Each of the 15 crystals that contain platinum in the table has its mean nearest-neighbour distance and transverse speed of sound from a calculation with PBE, run in the unnamed code.

| crystal | mean nearest-neighbour distance (Å) | transverse speed of sound (km/s) |
|---|---|---|
| NiPtRh2Pb8 (P422) | 2.9269 | 1.41 |
| HfPtSe2S2 (Imm2) | 2.4845 | 1.64 |
| In2Pt (I4/mcm) | 2.8574 | 1.71 |
| PtTe2 (Pa-3) | 2.7542 | 1.73 |
| LaPtBi (half-Heusler) | 3.0188 | 1.74 |
| Pd4Pt2Si2Ge (Amm2) | 2.4699 | 1.91 |
| LiZnPt2 (P4/mmm) | 2.6004 | 1.97 |
| Pt4SiGe (Cmmm) | 2.5129 | 2.03 |
| NiPtSn2 (P-3m1) | 2.6540 | 2.08 |
| TiPtSi2 (Pmc2_1) | 2.4327 | 2.13 |
| YPtSb (half-Heusler) | 2.8660 | 2.25 |
| Y4NiPt3Sb4 (P-43m) | 2.8097 | 2.37 |
| Y2NiPtSb2 (P-4m2) | 2.7938 | 2.49 |
| ZrPtSi (half-Heusler) | 2.6550 | 2.62 |
| Y4Ni3PtSb4 (P-43m) | 2.7766 | 2.63 |

For these crystals, the mean nearest-neighbour distance and the transverse speed of sound appear unrelated. With almost equal mean nearest-neighbour distances (2.8574 Å and 2.8660 Å), In2Pt and YPtSb still differ clearly in transverse speed of sound, at 1.71 km/s and 2.25 km/s.